The table lists the work function, band gap, density of states near the Fermi level and mean nearest-neighbour distance of 10 films that contain tellurium, as calculated with PBE in SIESTA.

| crystal | crystal structure | film | work function (eV) | band gap (eV) | DOS within 0.2 eV of the Fermi level (states/eV per atom) | mean nearest-neighbour distance (Å) |
|---|---|---|---|---|---|---|
| CdTe(110) | rock salt | 12.9 Å | 4.83 | 0.0 | 0.306 | 2.9384 |
| Sc2Te2Se(11-20) | P-6m2 | 6.5 Å | 4.06 | 0.0 | 0.391 | 2.7280 |
| Al4P2TeS2(11-20) | – | 8 Å, Te at the surface | 5.22 | 0.0 | 0.414 | 2.4416 |
| PtTeSe(11-20) | P3m1 | 9.8 Å | 4.95 | 0.0 | 0.427 | 2.5610 |
| Na6SiTe(11-20) | P-6m2 | 8.0 Å | 2.32 | 0.0 | 0.478 | 3.0308 |
| InTe(110) | rock salt | 20.0 Å | 4.30 | 0.0 | 0.535 | 3.0971 |
| NiPdTeSe(11-20) | P3m1 | 5.9 Å | 4.75 | 0.0 | 0.602 | 2.5009 |
| PtTeS(11-20) | P3m1 | 7.7 Å | 5.07 | 0.0 | 0.709 | 2.4660 |
| IrTe2(10-11) | CdI2 type | 8.6 Å | 4.78 | 0.0 | 0.720 | 2.6432 |
| CoTe2(110) | Pa-3 | 6.7 Å | 4.68 | 0.0 | 0.933 | 2.5300 |

The mean nearest-neighbour distance ranges from 2.4416 Å for Al4P2TeS2(11-20) to 3.0971 Å for InTe(110). Crystals with a larger work function tend to have a smaller mean nearest-neighbour distance.

Against the trend, a larger work function is found for CdTe(110) than for CoTe2(110) (4.83 eV and 4.68 eV), whereas the mean nearest-neighbour distance of CdTe(110) is larger: 2.9384 Å, compared with 2.5300 Å. A deviation of the same kind is observed for PtTeSe(11-20) relative to NiPdTeSe(11-20). The work function of PtTeSe(11-20) is larger, at 4.95 eV against 4.75 eV, but a larger mean nearest-neighbour distance is obtained for it (2.5610 Å against 2.5009 Å).